The density, electronic permittivity and minimum optical phonon frequency of crystals that contain bromine

Using Quantum ESPRESSO 7.5 and PBEsol, I worked out the density, electronic permittivity and minimum optical phonon frequency of 6 crystals that contain bromine. The results are gathered in the table.

```
crystal   structure  density (g/cm³)  electronic relative permittivity  min. optical phonon at Γ (cm⁻¹)
NaBrF2         R-3m              3.2                               2.5                              -80
PbBr2          Pnma              6.8                               6.3                               16
CsRbIBr      P4/mmm              3.6                               2.7                               24
LiBr       wurtzite              2.9                               2.8                               43
KAgBr2        P-3m1              4.5                               3.9                               64
RbMgHBr2       Pmmm              3.8                               3.5                               71
```

The electronic permittivity and the density largely move in step: the higher the one, the higher the other, as a rule. The tendency does not hold for LiBr compared with NaBrF2. Although the electronic permittivity of LiBr is higher (2.8 against 2.5), its density, 2.9 g/cm³, is lower than the 3.2 g/cm³ of NaBrF2. Of all the crystals in the table, PbBr2 has the highest density, 6.8 g/cm³. The lowest density, 2.9 g/cm³, belongs to LiBr. Any minus sign in the phonon column should be read as an imaginary frequency, and I take it as a sign that the structure is unstable in this form.